Calculated values of the elastic constant C33 and elastic constant C11 are reported for 13 crystals that contain oxygen. VASP was used throughout, with r2SCAN as the method. The values of the mean atomic mass follow from the formula of each crystal and are not computed quantities.

```
crystal    structure  C33 (GPa)  mean atomic mass (u)  C11 (GPa)
CoPtO2          R-3m        706                 71.50        391
ZrTiPb2O6     P4/mmm        327                 64.95        309
GaBiSO6         P312        233                 45.20        322
YScO3            R-3        222                 36.37        291
AgBiO2          R-3m        206                 87.21        126
MgCdO2          P3m1        204                 42.18        144
Sn2SeO3         R-3m        173                 60.73        142
BaPbO2        P4/mmm        170                 94.13        138
CaTeO4        I4_1/a        134                 38.61        165
Ba2AgSbO6       I4/m        124                 60.03        218
SiO2          P3_221        107                 20.03         86
BeSO4            I-4        102                 17.51         88
GaPO4            I-4         62                 27.45         63
```

Among the crystals considered, CoPtO2 has the highest elastic constant C11, at 391 GPa, while the lowest elastic constant C11, 63 GPa, is obtained for GaPO4. In most cases, the elastic constant C11 is higher where the elastic constant C33 is higher. This tendency does not hold for AgBiO2 and Ba2AgSbO6. Although AgBiO2 has the higher elastic constant C33 of the two (206 GPa against 124 GPa), its elastic constant C11, 126 GPa, is lower than that of Ba2AgSbO6, 218 GPa.